Computed volume per atom, maximum zone-centre phonon frequency without LO shift and minimum optical phonon frequency of selected crystals of space group F-43m

The table below gives the volume per atom, maximum zone-centre phonon frequency without LO shift and minimum optical phonon frequency of 16 crystals of space group F-43m, which I calculated with PET-OMat-S in UPET 0.3.1.

| crystal | volume per atom (Å³) | max. phonon at Γ, no LO shift (cm⁻¹) | min. optical phonon at Γ (cm⁻¹) |
|---|---|---|---|
| RbKNaInCl6 | 29.64 | 285.00 | −57.4 |
| Al4GaHgSe8 | 23.55 | 332.18 | 52.2 |
| ScAlCdAg | 19.24 | 242.40 | 111.5 |
| Ti4FeS8 | 19.11 | 366.52 | 43.6 |
| ScAlCdAu | 19.10 | 234.32 | 97.7 |
| LiMgAuSn | 18.59 | 288.24 | 93.9 |
| YZrPt4 | 18.30 | 241.10 | −46.1 |
| GdScIr4 | 17.65 | 226.96 | 14.1 |
| TiTaAlMo | 16.50 | 316.74 | 143.5 |
| Li2InNi | 14.81 | 402.84 | 153.7 |
| AlCoAgIr | 14.24 | 260.82 | 128.6 |
| KEuHfNbO6 | 13.74 | 841.59 | −127.7 |
| LaMnTlMoO6 | 13.48 | 743.88 | −202.3 |
| SrCaHfAlO6 | 12.38 | 800.30 | −125.5 |
| CoNi2Cu | 11.11 | 261.84 | 189.8 |
| MgCr4CoO8 | 10.91 | 649.39 | 199.6 |

MgCr4CoO8 has the highest minimum optical phonon frequency in the table, at 199.6 cm⁻¹, and LaMnTlMoO6 the lowest, at −202.3 cm⁻¹. For these crystals, maximum zone-centre phonon frequency without LO shift and minimum optical phonon frequency appear unrelated. The 3 crystals that contain cobalt have a mean minimum optical phonon frequency of 172.7 cm⁻¹, against 11.6 cm⁻¹ for the others. Negative values in the phonon frequency table stand for imaginary frequencies. Where one appears, I take it to mean that the structure is unstable as given.